## Table of elastic constant C13 and longitudinal speed of sound for crystals of space group R-3m that contain silicon

For 11 crystals of space group R-3m that contain silicon, elastic constant C13 and longitudinal speed of sound as calculated with MACE-MPA-0 using MACE.

```json
[
  {"crystal": "SiSn", "C13 (GPa)": 46.79, "longitudinal speed of sound (km/s)": 4.167},
  {"crystal": "Ni3PtSi8", "C13 (GPa)": 131.02, "longitudinal speed of sound (km/s)": 5.861},
  {"crystal": "CoPtSi4", "C13 (GPa)": 141.61, "longitudinal speed of sound (km/s)": 5.652},
  {"crystal": "LuSiO", "C13 (GPa)": 81.63, "longitudinal speed of sound (km/s)": 5.684},
  {"crystal": "NiIrSi4", "C13 (GPa)": 147.76, "longitudinal speed of sound (km/s)": 5.639},
  {"crystal": "Si3Sn", "C13 (GPa)": 42.42, "longitudinal speed of sound (km/s)": 5.631},
  {"crystal": "Fe2Co4SiSb", "C13 (GPa)": 125.00, "longitudinal speed of sound (km/s)": 5.810},
  {"crystal": "Co2NiRuSi4", "C13 (GPa)": 207.48, "longitudinal speed of sound (km/s)": 6.271},
  {"crystal": "Hf3Si3N8", "C13 (GPa)": 144.75, "longitudinal speed of sound (km/s)": 7.417},
  {"crystal": "Fe2Co4SiPb", "C13 (GPa)": 121.41, "longitudinal speed of sound (km/s)": 5.215},
  {"crystal": "TaVSi2", "C13 (GPa)": 102.57, "longitudinal speed of sound (km/s)": 5.120}
]
```

On the whole, the higher the longitudinal speed of sound, the higher the elastic constant C13. Ni3PtSi8 and NiIrSi4 go against this. Ni3PtSi8 has the higher longitudinal speed of sound (5.861 km/s against 5.639 km/s) but a lower elastic constant C13 (131.02 GPa against 147.76 GPa). LuSiO and Fe2Co4SiPb are a further exception: LuSiO has the higher longitudinal speed of sound (5.684 km/s against 5.215 km/s), yet its elastic constant C13 is lower (81.63 GPa against 121.41 GPa). Co2NiRuSi4 has the highest elastic constant C13 (207.48 GPa), and Si3Sn has the lowest elastic constant C13 (42.42 GPa).